Calculated band gap, mean nearest-neighbour distance and work function of films that contain scandium

The table below gives the band gap, mean nearest-neighbour distance and work function of 15 films that contain scandium, all calculated with PBEsol in VASP.

| crystal | crystal structure | film | band gap (eV) | mean nearest-neighbour distance (Å) | work function (eV) |
|---|---|---|---|---|---|
| CuScO2(10-10) | R-3m | 3.7 Å | 0.00 | 1.861 | 4.535 |
| Sc4InN5(100) | C2/m | 4.6 Å | 0.00 | 2.003 | 3.661 |
| ScS(110) | rock salt | 7.3 Å | 0.00 | 2.510 | 3.222 |
| Sc2Ni2SnTe(11-20) | R3m | 6.4 Å | 0.00 | 2.538 | 3.942 |
| LuSc2S3(110) | – | 11 Å, Lu at the surface | 0.00 | 2.557 | 3.095 |
| Sc2InNi2(100) | P4/mbm | 10.6 Å | 0.00 | 2.574 | 3.353 |
| ScP(001) | rock salt | 15.8 Å | 0.00 | 2.601 | 4.526 |
| ScMn2Se3(001) | – | 8 Å, Mn at the surface | 0.00 | 2.610 | 4.122 |
| ScTaAl2(100) | Pmn2_1 | 5.7 Å | 0.00 | 2.708 | 3.517 |
| ScTaAlGa(110) | Pmm2 | 4.7 Å | 0.00 | 2.731 | 4.016 |
| ScAlCdAg(110) | F-43m | 7.0 Å | 0.00 | 2.823 | 4.138 |
| ScZn(110) | CsCl type | 7.0 Å | 0.00 | 2.829 | 4.001 |
| ScBi(001) | rock salt | 5.9 Å | 0.00 | 2.964 | 4.208 |
| ScHf5(10-10) | P-62m | 9.5 Å | 0.00 | 3.007 | 3.288 |
| LiSc(0001) | – | 10 Å, Sc at the surface | 0.00 | 3.053 | 3.789 |

The mean nearest-neighbour distance ranges from 1.861 Å for CuScO2(10-10) up to 3.053 Å for LiSc(0001). There is no obvious link between the mean nearest-neighbour distance and the work function here. Although Sc2Ni2SnTe(11-20) and LuSc2S3(110) share nearly the same mean nearest-neighbour distance, 2.538 Å against 2.557 Å, the work function of Sc2Ni2SnTe(11-20) is 3.942 eV and that of LuSc2S3(110) is 3.095 eV, a clear difference.